# Point defects in crystals that contain gold: density of states near the Fermi level and distance to the site's neighbours

The table lists the density of states near the Fermi level and distance to the site's neighbours of 10 point defects in crystals that contain gold, calculated with PBE in VASP.

| crystal | crystal structure | defect | DOS within 0.4 eV of the Fermi level (states/eV per atom) | mean distance to neighbours (Å) |
|---|---|---|---|---|
| Be5Au | F-43m | 20% Si | 0.271 | 2.2361 |
| AgAu | R-3m | 6.25% Zn | 0.280 | 2.8964 |
| NaAu2 | cubic Laves | 25% Pt | 0.288 | 2.7551 |
| ZnAu3 | Cmce | 8.33% In | 0.289 | 2.9389 |
| Au | hcp | Cd-doped, cell of 36 atoms | 0.289 | 2.9505 |
| Cu3Au | Cu3Au type | Cd-doped, cell of 32 atoms | 0.310 | 2.7021 |
| CuAu2Pd3Sn6 | P-3m1 | 16.7% Ga | 0.397 | 2.8688 |
| CuAuSnBi | Pmm2 | 25% Pb | 0.407 | 2.9736 |
| AuPtSn2 | P-3m1 | In-doped, cell of 36 atoms | 0.418 | 2.8561 |
| Ta5AuS | F-43m | Te-doped, cell of 28 atoms | 0.581 | 2.7053 |

Of the crystals listed, Te-doped Ta5AuS has the highest density of states near the Fermi level (0.581 states/eV per atom) and Be5Au with 20% Si the lowest (0.271 states/eV per atom). No clear relation between the distance to the site's neighbours and the density of states near the Fermi level is apparent in the table.